**Crystals of space group P-6m2 that contain silicon and their computed elastic constant C44 and mean nearest-neighbour distance**

For 9 crystals of space group P-6m2 that contain silicon, we calculated elastic constant C44 and mean nearest-neighbour distance with MACE-MPA-0 as implemented in MACE 0.3.16, and the results are collected below.

```
crystal     C44 (GPa)  mean nearest-neighbour distance (Å)
NdFeAuSi3        16.7                               2.5563
NdNiAuSi3        18.8                               2.5792
Pt8SiGe3         27.4                               2.5442
Ni2Pd2SiGe       45.7                               2.4626
ZnIn2SiO6        46.2                               1.9208
Ir4SiGe          54.3                               2.5216
Ni2Ir2SiGe       68.4                               2.4272
GaFe2Si          69.5                               2.4159
Fe2SiGe          82.3                               2.3949
```

There is a clear tendency in the table for a larger mean nearest-neighbour distance to come with a lower elastic constant C44. Look at Ni2Ir2SiGe and ZnIn2SiO6 to see that the rule is not strict: Ni2Ir2SiGe has a larger mean nearest-neighbour distance (2.4272 Å against 1.9208 Å), but a higher elastic constant C44 (68.4 GPa against 46.2 GPa). At one end of the mean nearest-neighbour distance range we find NdNiAuSi3 with 2.5792 Å, and at the other end ZnIn2SiO6 with 1.9208 Å. The mean nearest-neighbour distance hardly separates Pt8SiGe3 (2.5442 Å) from Ir4SiGe (2.5216 Å), while the elastic constant C44 does: 27.4 GPa for Pt8SiGe3, 54.3 GPa for Ir4SiGe.